Minimum direct gap, mean nearest-neighbour distance and effective hole mass of crystals that contain strontium: calculated values

In the table, calculated values of the minimum direct gap, mean nearest-neighbour distance and effective hole mass are given for 10 crystals that contain strontium. The calculations were performed with the unnamed plane-wave code at the PBEsol level. The mean atomic mass was determined from the formula of each crystal, not from the calculations.

| crystal | structure | minimum direct gap (eV) | mean nearest-neighbour distance (Å) | hole mass (mₑ) | mean atomic mass (u) |
|---|---|---|---|---|---|
| SrBiSbO6 | P312 | 1.99 | 2.080 | 3.8 | 57.2 |
| Ba3SrMo4O16 | P1 | 3.95 | 1.921 | 3.2 | 47.5 |
| SrF2 | Pnma | 7.19 | 2.447 | 2.0 | 41.9 |
| SrSc2ZrO6 | R32 | 3.13 | 2.039 | 0.8 | 36.5 |
| SrCaO2 | P-3m1 | 3.28 | 2.459 | 0.8 | 39.9 |
| SrZrAl2O6 | P4/mmm | 2.32 | 1.977 | 0.8 | 32.9 |
| SrMg2AsP | P4mm | 1.63 | 2.633 | 0.6 | 48.4 |
| SrCa2As2 | P-3m1 | 1.74 | 2.966 | 0.5 | 63.5 |
| SrCaTe2 | P4/mmm | 1.47 | 3.230 | 0.3 | 95.7 |
| Sr2Ca2Sb2O | Imm2 | 0.93 | 2.750 | 0.3 | 73.6 |

Of all entries, SrCaTe2 has the largest mean nearest-neighbour distance and Ba3SrMo4O16 the smallest, with 3.230 Å and 1.921 Å respectively. Where the effective hole mass is larger, the mean nearest-neighbour distance is mostly smaller. SrBiSbO6 goes against this: its effective hole mass is larger than that of SrZrAl2O6 (3.8 mₑ against 0.8 mₑ), yet its mean nearest-neighbour distance is larger (2.080 Å against 1.977 Å).